Table: ionisation energy and band gap of films that contain indium

Here are ionisation energy and band gap for 7 films that contain indium. None of these are measured. They were calculated with r2SCAN+D4 in the unnamed code. The crystal structures were relaxed beforehand with PBEsol.

| crystal | crystal structure | film | ionisation energy (eV) | band gap (eV) |
|---|---|---|---|---|
| GaIn2Sb2As(010) | Imm2 | 13.3 Å | 4.6 | 0.3 |
| GaInSb2(11-20) | R3m | 11.2 Å | 4.7 | 0.7 |
| In2AsP(11-20) | R3m | 6.3 Å | 5.3 | 0.7 |
| GaIn3N4(11-20) | R3m | 8.6 Å | 5.3 | 0.7 |
| In2PN(110) | Pmc2_1 | 16.6 Å | 5.4 | 0.6 |
| AlIn4Sb2P3(010) | R3m | 4.3 Å | 5.4 | 1.9 |
| InF3(11-20) | R-3c | 10.8 Å | 10.1 | 3.7 |

The largest band gap in the table belongs to InF3(11-20). The smallest belongs to GaIn2Sb2As(010). There is a tendency here. A larger band gap mostly means a higher ionisation energy. Compare GaInSb2(11-20) with In2PN(110). GaInSb2(11-20) has the larger band gap: 0.7 eV against 0.6 eV. Its ionisation energy is lower, though: 4.7 eV against 5.4 eV. Group the crystals. 3 of them contain gallium, with a mean band gap of 0.6 eV. The others give a mean of 1.7 eV.